### Electron affinity, minimum direct gap and ionisation energy of films with (0001) faces

The table below lists the electron affinity, minimum direct gap and ionisation energy of 7 films with (0001) faces, all calculated with HSEsol in VASP 6.6.1. The atomic positions and cell shapes are relaxed beforehand with PBE.

```
crystal          crystal structure                    film  electron affinity (eV)  minimum direct gap (eV)  ionisation energy (eV)
Al2O3(0001)                   R-3c                   8.8 Å                   1.577                      6.3                    7.88
SiO2(0001)                  P3_221                   7.4 Å                   4.646                      5.1                    9.74
Rh2S3(0001)                   R-3c                   7.9 Å                   4.944                      1.1                    5.72
GeO2(0001)                  P3_121                   7.7 Å                   5.421                      4.2                    9.61
Te(0001)                    P3_121                   6.0 Å                   5.245                      1.2                    5.98
Cu6Ag2SO3(0001)                  –  12 Å, S at the surface                   4.118                      2.2                    6.26
Ge(0001)                  P6_3/mmc        13.3 Å, H-capped                   4.074                      0.7                    4.78
```

Crystals with a larger minimum direct gap mostly have a higher ionisation energy as well. With a minimum direct gap of 6.3 eV, Al2O3(0001) outranks SiO2(0001) at 5.1 eV. Its ionisation energy, however, comes out lower: 7.88 eV for Al2O3(0001) against 9.74 eV for SiO2(0001). The mean minimum direct gap reaches 4.5 eV in the 4 crystals that contain oxygen and 1.0 eV in the remaining crystals.